Results for the ionisation energy and band gap of films that contain sulfur

Using the unnamed code and HSEsol, we determined the ionisation energy and band gap of 7 films that contain sulfur. The table summarizes these results. All calculations used structures previously relaxed with PBE.

| crystal | crystal structure | film | ionisation energy (eV) | band gap (eV) |
|---|---|---|---|---|
| Zn2Cd3S5(010) | Cm | 4.0 Å | 6.71 | 3.263 |
| ZnS(10-10) | P6_3mc | 6.7 Å | 6.66 | 3.211 |
| ZnHg2SeS2(11-20) | P3m1 | 8.3 Å | 6.24 | 1.726 |
| SnPb4S5(100) | I4/mmm | 8.5 Å | 4.91 | 1.695 |
| Si2SO3(100) | – | 8 Å, S at the surface | 5.00 | 1.598 |
| Li5Ga5Te8S2(11-20) | – | 11 Å, S at the surface | 5.74 | 1.478 |
| PbS(001) | rock salt | 9.0 Å | 4.89 | 1.445 |

Of the crystals listed, Zn2Cd3S5(010) had the largest band gap (3.263 eV) and PbS(001) the smallest (1.445 eV). Crystals with a larger band gap mostly showed a higher ionisation energy as well. The comparison of SnPb4S5(100) with Li5Ga5Te8S2(11-20) ran counter to this: a band gap of 1.695 eV against 1.478 eV came with an ionisation energy of 4.91 eV against 5.74 eV, so the ionisation energy of SnPb4S5(100) was lower. The crystals ZnHg2SeS2(11-20) and SnPb4S5(100) had nearly the same band gap (1.726 eV and 1.695 eV) but clearly different values of ionisation energy (6.24 eV and 4.91 eV). A mean band gap of 2.733 eV was found for the 3 crystals that contain zinc, and one of 1.554 eV for the rest.